Here are formation energies for 15 crystals of space group Immm that contain silicon. None of these are measured. They were calculated with PBE in SIESTA. The mean atomic mass is not a calculated result. It follows from the formula.

```
crystal     formation energy (eV/atom)  mean atomic mass (u)
Si2GeSnO8                      -1.9315                 31.29
ZrSiGe2O8                      -2.1023                 32.71
SiGe2SnO8                      -1.6376                 35.00
CoNi4Si10                      -0.3777                 38.30
CoNi2Si6                       -0.3856                 38.31
Co3Ni2Si10                     -0.4249                 38.34
HfSiGe2O8                      -2.1346                 39.99
WSiGe2O8                       -1.7258                 40.43
Ni4RuSi10                      -0.3586                 41.11
Ni4PdSi10                      -0.2936                 41.47
Ni2Ru3Si10                     -0.2909                 46.76
Ni4IrSi10                      -0.3867                 47.19
Ni4PtSi10                      -0.3418                 47.38
NiRu2Si6                       -0.3138                 47.70
SiSn3Se8                       -0.1263                 84.67
```

- Sort the crystals by mean atomic mass. The formation energy then mostly rises along the list. So a higher mean atomic mass tends to go with a higher formation energy.
- The tendency does not hold for HfSiGe2O8 and SiGe2SnO8. The mean atomic mass is 39.99 u for HfSiGe2O8 and 35.00 u for SiGe2SnO8. The formation energy is -2.1346 eV/atom for HfSiGe2O8 and -1.6376 eV/atom for SiGe2SnO8, so lower for HfSiGe2O8.
- The same happens with WSiGe2O8 and CoNi4Si10. Here WSiGe2O8 has a higher mean atomic mass of 40.43 u, while CoNi4Si10 has 38.30 u. Still, the formation energy of WSiGe2O8 is lower: -1.7258 eV/atom, compared with -0.3777 eV/atom for CoNi4Si10.
- The mean atomic mass of WSiGe2O8 is 40.43 u. For Ni4RuSi10, it is 41.11 u, nearly the same. But the formation energy values are -1.7258 eV/atom and -0.3586 eV/atom.